### Refractive index and formation energy of crystals of space group I-4

This section reports the refractive index and formation energy of 17 crystals of space group I-4. The values were computed at the PBE level using VASP 6.6.1. The mean atomic mass is determined by the formula and does not depend on the calculations. The calculations leave open whether all of these crystals can be made. Some exist only on paper.

| crystal | long-wavelength refractive index | mean atomic mass (u) | formation energy (eV/atom) |
|---|---|---|---|
| Ca2WSeO8 | 1.9 | 39.2 | -2.1491 |
| SiCO4 | 1.6 | 17.3 | -1.8325 |
| Zr2HfSiO8 | 2.2 | 43.1 | -3.2744 |
| ScAl2InN4 | 2.5 | 33.7 | -1.0353 |
| GeSnSe4 | 2.6 | 84.5 | -0.2843 |
| KLi2AgF4 | 1.5 | 29.6 | -2.3658 |
| LiGeBO4 | 1.7 | 22.1 | -2.1093 |
| InPS4 | 2.3 | 45.7 | -0.3733 |
| BaSrZrSnO6 | 2.1 | 53.1 | -2.7752 |
| BaSrZrHfO6 | 2.2 | 59.1 | -3.3532 |
| SiGeO4 | 1.6 | 27.5 | -2.2027 |
| ZnAl2Se4 | 2.5 | 62.2 | -0.8334 |
| Mg2SiSnN4 | 2.3 | 31.4 | -0.7290 |
| BaSrHfSnO6 | 2.1 | 61.8 | -2.8145 |
| Si9Sn | 3.7 | 37.1 | 0.0449 |
| Al2CdTe4 | 2.8 | 96.7 | -0.4669 |
| ScPO4 | 1.5 | 23.3 | -2.8552 |

The mean atomic mass and the refractive index tend to increase together. The tendency does not hold for BaSrHfSnO6 and ScAl2InN4: BaSrHfSnO6 has the higher mean atomic mass, 61.8 u against 33.7 u, but a lower refractive index, 2.1 against 2.5. The mean refractive index is 1.9 for the 9 crystals that contain oxygen. It is 2.5 for all other crystals in the table.